**Data for films that contain gallium: calculated band gap and ionisation energy**

The table below lists the band gap and ionisation energy of 15 films that contain gallium. All values were calculated with SCAN in GPAW. The crystal structures were relaxed beforehand with PBEsol, a different method from the one used for the values here.

| crystal | crystal structure | film | band gap (eV) | ionisation energy (eV) |
|---|---|---|---|---|
| GaAlN2(11-20) | P3m1 | 9.4 Å | 2.82 | 6.10 |
| AlGa2P3(100) | Imm2 | 3.9 Å | 2.26 | 6.01 |
| GaAgSe2(110) | I-42d | 8.4 Å | 1.74 | 5.89 |
| Al2GaAs2P(11-20) | P3m1 | 4.0 Å | 2.15 | 5.87 |
| GaBP2(11-20) | P3m1 | 3.5 Å | 1.47 | 5.82 |
| Ga2AsP(11-20) | R3m | 3.9 Å | 1.93 | 5.63 |
| GaP(110) | zinc blende | 9.6 Å | 1.20 | 5.60 |
| AlGaB2N4(010) | Cm | 7.1 Å | 2.43 | 5.49 |
| Al2GaAs3(11-20) | P3m1 | 6.0 Å | 0.43 | 5.46 |
| GaCuSe2(110) | I-42d | 11.9 Å | 1.17 | 5.30 |
| AlGaInAs3(100) | Imm2 | 8.2 Å | 1.19 | 5.21 |
| GaAs(110) | zinc blende | 16.1 Å | 1.09 | 5.11 |
| Ga2InN3(10-10) | – | 8 Å, In at the surface | 0.55 | 4.97 |
| GaSb(110) | zinc blende | 13.0 Å | 0.48 | 4.61 |
| LiGaGe(11-20) | P6_3mc | 4.2 Å | 0.20 | 3.71 |

The highest ionisation energy in the table belongs to GaAlN2(11-20) (6.10 eV). The lowest ionisation energy belongs to LiGaGe(11-20) (3.71 eV). As a rule, crystals with a higher ionisation energy also have a larger band gap, though the tendency is not strict. GaAgSe2(110) and AlGaB2N4(010) show an exception. The ionisation energy is higher for GaAgSe2(110) (5.89 eV, against 5.49 eV for AlGaB2N4(010)), yet the band gap of GaAgSe2(110) is smaller: 1.74 eV against 2.43 eV. AlGaB2N4(010) and Al2GaAs3(11-20) have nearly the same ionisation energy (5.49 eV and 5.46 eV), but clearly different band gaps: 2.43 eV and 0.43 eV.